**Change in volume per atom and substitution energy of bromine-doped crystals**

The table lists the change in volume per atom and substitution energy of 16 bromine-doped crystals, calculated with r2SCAN in VASP 6.6.1.

| crystal | crystal structure | defect | change in volume (%) | substitution energy (eV) |
|---|---|---|---|---|
| BiSeI | Pnma | Br-doped, cell of 24 atoms | -1.0 | -0.3 |
| CuI | zinc blende | Br-doped, cell of 32 atoms | -1.0 | -0.2 |
| Cd3Hg3Se5S | P3m1 | Br-doped, cell of 36 atoms | 1.6 | 0.2 |
| CuCl | zinc blende | Br-doped, cell of 32 atoms | 1.0 | 0.2 |
| MgHgSe2 | R3m | Br-doped, cell of 28 atoms | 2.4 | 0.4 |
| SrS2 | I4/mcm | Br-doped, cell of 24 atoms | 2.0 | 0.4 |
| CaCl2 | Pnnm | Br-doped, cell of 24 atoms | 0.7 | 0.5 |
| Ge2TeSe | R3m | Br-doped, cell of 28 atoms | -1.3 | 0.5 |
| LaTe | rock salt | Br-doped, cell of 32 atoms | -0.8 | 0.7 |
| CuAsS | Pnma | Br-doped, cell of 24 atoms | 2.9 | 0.8 |
| Zr2As3Se | P4mm | Br-doped, cell of 24 atoms | 0.8 | 0.9 |
| ZnCdSeS | P3m1 | Br-doped, cell of 36 atoms | 1.4 | 0.9 |
| PbO2 | P4_2/mnm | Br-doped, cell of 24 atoms | 6.5 | 1.6 |
| ZnS | wurtzite | Br-doped, cell of 36 atoms | 2.9 | 2.5 |
| CdO | rock salt | Br-doped, cell of 32 atoms | 5.5 | 3.0 |
| NaLaZr2O6 | Imm2 | Br-doped, cell of 30 atoms | 3.6 | 5.1 |

As a rule, where the change in volume per atom is larger, the substitution energy is higher too. Against this tendency, Br-doped Cd3Hg3Se5S has a larger change in volume per atom than Br-doped LaTe (1.6 % against -0.8 %) and yet a lower substitution energy (0.2 eV against 0.7 eV). The highest substitution energy in the table belongs to Br-doped NaLaZr2O6, 5.1 eV, the lowest to Br-doped BiSeI, -0.3 eV.

The defects are neutral, and their energies refer to atoms exchanged with the pure elements.